### Table of density of states near the Fermi level and maximum atomic spin moment for films with (100) faces

This table holds density of states near the Fermi level and maximum atomic spin moment for 14 films with (100) faces, each obtained from PBE calculations run in VASP 6.6.1.

| crystal | crystal structure | film | DOS within 0.2 eV of the Fermi level (states/eV per atom) | max. spin moment of an atom (μB) |
|---|---|---|---|---|
| CoRuSi2(100) | P2_1 | 9.2 Å | 0.5 | 0.000 |
| Co2PdRuSi4(100) | – | 9 Å, Pd at the surface | 0.6 | 0.487 |
| NiPt(100) | – | 9 Å, Pt at the surface | 1.6 | 0.829 |
| Ni4Pt3(100) | C2/m | 16.0 Å | 1.6 | 0.857 |
| AlCo(100) | – | 8 Å, Al at the surface | 1.0 | 1.106 |
| FeCoB2(100) | Pmn2_1 | 4.5 Å | 0.7 | 1.910 |
| CrCoSi2(100) | P2_1 | 4.6 Å | 0.9 | 2.110 |
| Fe2As(100) | P4/nmm | 9.2 Å | 0.9 | 2.644 |
| MnFe6(100) | C2/m | 4.4 Å | 1.3 | 2.716 |
| MnCoB2(100) | Pmn2_1 | 9.1 Å | 0.5 | 2.910 |
| MnGaGe(100) | P4/nmm | 5.9 Å | 0.7 | 2.934 |
| Fe3Co2Pt(100) | P2/m | 6.3 Å | 0.7 | 2.976 |
| MgMnGe(100) | P4/nmm | 9.7 Å | 0.8 | 3.016 |
| DyFe2Ge2(100) | I4/mmm | 4.0 Å | 1.8 | 4.432 |

The maximum atomic spin moment is largest for DyFe2Ge2(100) at 4.432 μB and smallest for CoRuSi2(100) at 0.000 μB. In this set, maximum atomic spin moment shows no clear dependence on density of states near the Fermi level. Averaged over the 3 crystals that contain germanium, the maximum atomic spin moment is 3.461 μB. The remaining entries average 1.686 μB.